Overview of elastic constant C33 and lattice parameter a in crystals of space group P-42m

The following 10 crystals of space group P-42m were calculated with GFN1-xTB in tblite 0.8.0. The table gives their elastic constant C33 and lattice parameter a.

```json
[
  {"crystal": "Ga4SbAs2P", "C33 (GPa)": 86.75, "a (Å)": 5.83},
  {"crystal": "Si6SnPb", "C33 (GPa)": 106.15, "a (Å)": 5.82},
  {"crystal": "In4As2PN", "C33 (GPa)": 77.83, "a (Å)": 5.81},
  {"crystal": "Si14GeSn", "C33 (GPa)": 124.47, "a (Å)": 5.66},
  {"crystal": "Al4SbAsP2", "C33 (GPa)": 84.74, "a (Å)": 5.63},
  {"crystal": "ScIn6BN8", "C33 (GPa)": 139.66, "a (Å)": 4.84},
  {"crystal": "B4SbAs2P", "C33 (GPa)": 262.69, "a (Å)": 4.77},
  {"crystal": "Ga2InSbN4", "C33 (GPa)": 146.66, "a (Å)": 4.73},
  {"crystal": "ScGa6InN8", "C33 (GPa)": 138.42, "a (Å)": 4.70},
  {"crystal": "B4As2PN", "C33 (GPa)": 339.15, "a (Å)": 4.46}
]
```

Across the table, B4As2PN is at the top end of the elastic constant C33 range with 339.15 GPa, and In4As2PN is at the bottom end with 77.83 GPa. As a rule, the lattice parameter a falls as the elastic constant C33 rises, although individual crystals deviate. One exception is Ga4SbAs2P compared with In4As2PN. Its elastic constant C33 of 86.75 GPa exceeds the 77.83 GPa of In4As2PN, while its lattice parameter a of 5.83 Å is larger than the 5.81 Å of In4As2PN. The 3 crystals that contain boron have a mean elastic constant C33 of 247.17 GPa, against 109.29 GPa for the others.